The table below lists the elastic constant C44, elastic constant C11, elastic constant C12 and shear modulus of 7 crystals of three elements, all calculated with PBEsol+SOC in the unnamed code.

| crystal | C44 (GPa) | C11 (GPa) | C12 (GPa) | shear modulus (GPa) |
|---|---|---|---|---|
| CsMgBi (P4/nmm) | 7 | 39 | 6.2 | 10 |
| KMgBi (P4/nmm) | 10 | 47 | 7.7 | 13 |
| LiMgBi (half-Heusler) | 22 | 46 | 27.2 | 16 |
| InAuTe2 (I-42d) | 22 | 63 | 43.9 | 16 |
| GaAuTe2 (I-42d) | 27 | 72 | 46.8 | 20 |
| MgCuBi (half-Heusler) | 33 | 95 | 44.8 | 29 |
| LaClO (P4/nmm) | 33 | 145 | 51.7 | 38 |

In most of the table, the shear modulus grows with the elastic constant C44, so that a higher elastic constant C44 tends to come with a higher shear modulus. The shear modulus ranges from 10 GPa for CsMgBi up to 38 GPa for LaClO.